# Crystals that contain niobium: mean nearest-neighbour distance and formation energy

This table covers 20 crystals that contain niobium. For each, it gives the mean nearest-neighbour distance and formation energy. We calculated them with SevenNet-0 in SevenNet 0.13.0.

```
crystal        structure  mean nearest-neighbour distance (Å)  formation energy (eV/atom)
NbV5Ga2            P-4m2                                 2.44                       −0.17
TiNbC2              R-3m                                 2.20                       −0.75
Sr2NbInO6           Amm2                                 2.11                       −2.53
K2LaScNb4O12      I4/mmm                                 2.18                       −2.57
Li2NbSbO6             R3                                 1.99                       −2.10
Nb6AlSb             Pm-3                                 2.66                       −0.23
TiNbO4              R-3m                                 2.13                       −2.62
ScNbPb2O6         P4/mmm                                 2.17                       −2.25
Nb4CrN5           I4/mmm                                 2.15                       −0.89
K2TaNbO6           Fm-3m                                 2.18                       −2.58
Nb6C5N             P-31m                                 2.24                       −0.54
Nb7Co6              R-3m                                 2.55                       −0.16
TaNbCN              R-3m                                 2.20                       −0.81
TiNbSi4           P2_1/m                                 2.53                       −0.57
TaNbMo4            F-43m                                 2.79                       −0.11
ZrTiNb2Si4            Pm                                 2.53                       −0.76
TiNb2Mn3P6         P-31m                                 2.42                       −0.79
NbAg3         Cu3Au type                                 2.95                        0.34
Nb2AsP                Pc                                 2.54                       −0.77
NbCrC2              R-3m                                 2.13                       −0.15
```

There is a trend between the formation energy and the mean nearest-neighbour distance. Crystals with a higher formation energy mostly show a larger mean nearest-neighbour distance. An exception is NbCrC2. Its formation energy of −0.15 eV/atom is higher than the −0.79 eV/atom of TiNb2Mn3P6. Its mean nearest-neighbour distance of 2.13 Å is smaller than the 2.42 Å of TiNb2Mn3P6.

Some of these crystals exist only on paper. Calculations of this kind do not show which of them can be made.